## Elemental crystals: volume per atom and c-axis Drude plasma energy

Below are r2SCAN results for 9 elemental crystals. The calculations were run in the unnamed plane-wave code and give the volume per atom and c-axis Drude plasma energy of each crystal.

| crystal | structure | volume per atom (Å³) | c-axis Drude plasma energy (eV) |
|---|---|---|---|
| In | hcp | 26.49 | 11.030 |
| Sn | hcp | 27.03 | 10.479 |
| Cu | P6_3/mmc | 11.45 | 8.908 |
| Pt | P6_3/mmc | 15.34 | 4.795 |
| Au | hcp | 17.59 | 8.990 |
| Sc | R-3m | 24.95 | 3.871 |
| Lu | R-3m | 28.95 | 4.069 |
| Na | hcp | 37.73 | 6.117 |
| Ir | hcp | 14.26 | 10.768 |

The c-axis Drude plasma energy of In is the highest in this set, at 11.030 eV. At the other end, Sc has a c-axis Drude plasma energy of 3.871 eV. Within this set, the c-axis Drude plasma energy does not follow the volume per atom in any evident way.